The Poisson's ratio and estimated Vickers hardness given here for 10 crystals that contain arsenic were obtained by calculation, using PET-OMat-S as implemented in UPET.

```
crystal             Poisson's ratio  estimated Vickers hardness (GPa)
Al2In3Sb2As3 (R3m)           0.2753                               3.7
GaIn5As3P3 (P3m1)            0.2688                               4.4
AlGa2In2As4P (Cm)            0.2614                               5.0
Ga3InSb3As (Cm)              0.2521                               3.9
Al4GaAs5 (Imm2)              0.2464                               6.0
Al2InB3As6 (Cm)              0.2444                               7.3
AlGa5Sb4As2 (Cm)             0.2380                               4.6
Ga5As4P (I-4)                0.2367                               6.1
Al3BAs4 (P-43m)              0.2346                               7.4
Ga4Sb2AsP (P-42m)            0.2337                               5.2
```

The highest Poisson's ratio in the table belongs to Al2In3Sb2As3, at 0.2753. The lowest belongs to Ga4Sb2AsP, at 0.2337. In most cases, a crystal whose estimated Vickers hardness is higher has a Poisson's ratio that is lower, although there are exceptions. Compare Al2InB3As6 with Ga4Sb2AsP. Although Al2InB3As6 has the higher estimated Vickers hardness (7.3 GPa, against 5.2 GPa for Ga4Sb2AsP), its Poisson's ratio of 0.2444 is higher than the 0.2337 of Ga4Sb2AsP. Among the crystals, 5 contain indium. Their mean Poisson's ratio is 0.2604, compared with 0.2379 for the others.